**Germanium-doped crystals compared by distance to the site's neighbours, substitution energy and change in volume per atom**

The table covers 8 germanium-doped crystals. Each row gives distance to the site's neighbours, substitution energy and change in volume per atom as calculated with PBEsol, using the unnamed code.

| crystal | crystal structure | defect | mean distance to neighbours (Å) | substitution energy (eV) | change in volume (%) |
|---|---|---|---|---|---|
| Al4Ga4As5P3 | Pm | Ge-doped, cell of 32 atoms | 2.442 | 1.652 | 0.9 |
| TiFe4Si3 | P4/mmm | Ge-doped, cell of 32 atoms | 2.399 | 1.222 | 0.8 |
| NiPdSi | Amm2 | Ge-doped, cell of 27 atoms | 2.453 | 0.806 | 0.7 |
| TiSi | Pnma | Ge-doped, cell of 32 atoms | 2.589 | 0.396 | 0.5 |
| Ga2Mo2C | P6_3/mmc | Ge-doped, cell of 40 atoms | 2.856 | −0.037 | 0.1 |
| Ga3In5Ir4 | P-43m | Ge-doped, cell of 24 atoms | 2.596 | 0.200 | 0.0 |
| TiAlCu2 | Heusler | Ge-doped, cell of 32 atoms | 2.611 | 0.691 | 0.0 |
| NbAl3 | I4/mmm | Ge-doped, cell of 36 atoms | 2.823 | 0.389 | −0.2 |

Ge-doped Al4Ga4As5P3 has the largest change in volume per atom in the table, 0.9 %, and Ge-doped NbAl3 the smallest, −0.2 %. On the whole, the change in volume per atom falls as the distance to the site's neighbours rises: where the distance to the site's neighbours is larger, the change in volume per atom tends to be smaller. Against this tendency, Ge-doped Ga2Mo2C has a larger distance to the site's neighbours than Ge-doped Ga3In5Ir4 (2.856 Å against 2.596 Å) and yet a larger change in volume per atom (0.1 % against 0.0 %). Of the crystals in the table, 3 contain silicon. Their mean change in volume per atom is 0.7 %, against 0.2 % for the others. The defects are neutral, and their energies refer to atoms exchanged with the pure elements.